The table below lists the gap between filled and empty levels and maximum shift of a host atom of 6 point defects in crystals that contain gallium, calculated with PBEsol in Quantum ESPRESSO.

<table>
<tr><th>crystal</th><th>crystal structure</th><th>defect</th><th>gap between filled and empty levels (eV)</th><th>max. shift of a host atom (Å)</th></tr>
<tr><td>GaInCu2O4</td><td>P-3m1</td><td>Cu interstitial, cell of 33 atoms</td><td>0.000</td><td>0.355</td></tr>
<tr><td>Ga4InN5</td><td>I-4</td><td>N vacancy (next to 3 Ga and 1 In), cell of 29 atoms</td><td>0.000</td><td>0.304</td></tr>
<tr><td>AlGaPN</td><td>P3m1</td><td>Al interstitial, cell of 37 atoms</td><td>0.000</td><td>0.856</td></tr>
<tr><td>AlGaIn2N4</td><td>Pm</td><td>In-on-Ga antisite, cell of 32 atoms</td><td>0.871</td><td>0.172</td></tr>
<tr><td>AlGa2N3</td><td>Imm2</td><td>Ga-on-Al antisite, cell of 30 atoms</td><td>2.319</td><td>0.049</td></tr>
<tr><td>GaAlN2</td><td>P3m1</td><td>Al-on-Ga antisite, −2% biaxial strain in the (0001) plane, cell of 36 atoms</td><td>3.000</td><td>0.054</td></tr>
</table>

- Across the table, the gap between filled and empty levels tends to decrease as the maximum shift of a host atom increases, though not in every case.
- One departure from the trend concerns the Al-on-Ga antisite in GaAlN2 and the Ga-on-Al antisite in AlGa2N3. With a maximum shift of a host atom of 0.054 Å, the Al-on-Ga antisite in GaAlN2 lies above the Ga-on-Al antisite in AlGa2N3 at 0.049 Å, but its gap between filled and empty levels, 3.000 eV, is larger than that of the Ga-on-Al antisite in AlGa2N3, 2.319 eV.
- The 3 crystals that contain indium have a mean gap between filled and empty levels of 0.290 eV, compared with 1.773 eV for the remaining ones.